**Calculated lattice parameter a, maximum zone-centre phonon frequency without LO shift, elastic constant C12 and elastic constant C11 for crystals with the half-Heusler structure**

Below are the lattice parameter a, maximum zone-centre phonon frequency without LO shift, elastic constant C12 and elastic constant C11 of 8 crystals with the half-Heusler structure, each calculated with PET-OMAD-S using UPET.

\begin{tabular}{lrrrr}
\hline
crystal & a (Å) & max. phonon at Γ, no LO shift (cm⁻¹) & C12 (GPa) & C11 (GPa) \\
\hline
NbRhSi & 5.84 & 303.10 & 137.09 & 278 \\
LiZnSb & 6.30 & 284.99 & 39.66 & 76 \\
NaSrSb & 7.56 & 138.46 & 14.46 & 38 \\
InNiBi & 6.34 & 148.89 & 49.14 & 146 \\
ZrIrSb & 6.30 & 196.88 & 139.06 & 239 \\
InAuBi & 6.78 & 98.17 & 63.54 & 80 \\
InAgAu & 6.38 & 134.63 & 83.40 & 76 \\
NaSrP & 6.99 & 197.81 & 16.12 & 54 \\
\hline
\end{tabular}

For lattice parameter a, the range runs from 5.84 Å for NbRhSi up to 7.56 Å for NaSrSb. On the whole, a larger lattice parameter a mostly comes with a lower elastic constant C11 here. InNiBi and LiZnSb do not fit the tendency. With 6.34 Å against 6.30 Å, InNiBi has the larger lattice parameter a, while its elastic constant C11 of 146 GPa is higher than the 76 GPa of LiZnSb.